For 17 crystals that contain tin, the following table gives the maximum zone-centre phonon frequency without LO shift and volume per atom as calculated with SevenNet-0 in SevenNet.

| crystal | max. phonon at Γ, no LO shift (cm⁻¹) | volume per atom (Å³) |
|---|---|---|
| HfSn3F10 (Pmmm) | 497.61 | 13.88 |
| LiAlSn2O6 (P4/mmm) | 808.97 | 12.88 |
| TaInSn2O6 (Fm-3m) | 838.39 | 14.04 |
| ZnSnO2 (I-42d) | 471.12 | 15.97 |
| NiAg2Sn (Pmmn) | 178.13 | 17.16 |
| TiSnSO2 (P4/mmm) | 351.14 | 14.97 |
| Si2GeSn3N8 (Pm) | 896.01 | 13.90 |
| CdSnSe2 (P4/mmm) | 90.95 | 25.61 |
| LaScTiSnO6 (F-43m) | 817.03 | 12.92 |
| BaSn2 (CdI2 type) | 132.79 | 36.78 |
| CuAu2Sn (Heusler) | 102.47 | 18.34 |
| WSnSeS3 (Ima2) | 315.59 | 23.56 |
| Mn6GaSnC2 (P4/mmm) | 578.05 | 11.57 |
| Ge3Sn (P-4m2) | 198.38 | 26.84 |
| Cu3Ag3Sn2 (Amm2) | 171.61 | 16.99 |
| SiGeSn2 (Pm) | 400.64 | 28.77 |
| LiLaSn2O6 (I-42m) | 747.16 | 13.06 |

Si2GeSn3N8 has the highest maximum zone-centre phonon frequency without LO shift in the table, 896.01 cm⁻¹, and CdSnSe2 has the lowest, 90.95 cm⁻¹. The maximum zone-centre phonon frequency without LO shift and the volume per atom largely run against each other: a higher maximum zone-centre phonon frequency without LO shift usually comes with a smaller volume per atom. Si2GeSn3N8 and Mn6GaSnC2 go against this tendency: Si2GeSn3N8 has the higher maximum zone-centre phonon frequency without LO shift (896.01 cm⁻¹ against 578.05 cm⁻¹), yet its volume per atom is larger (13.90 Å³ against 11.57 Å³). The mean maximum zone-centre phonon frequency without LO shift is 672.30 cm⁻¹ among the 6 crystals that contain oxygen and 323.84 cm⁻¹ among the others.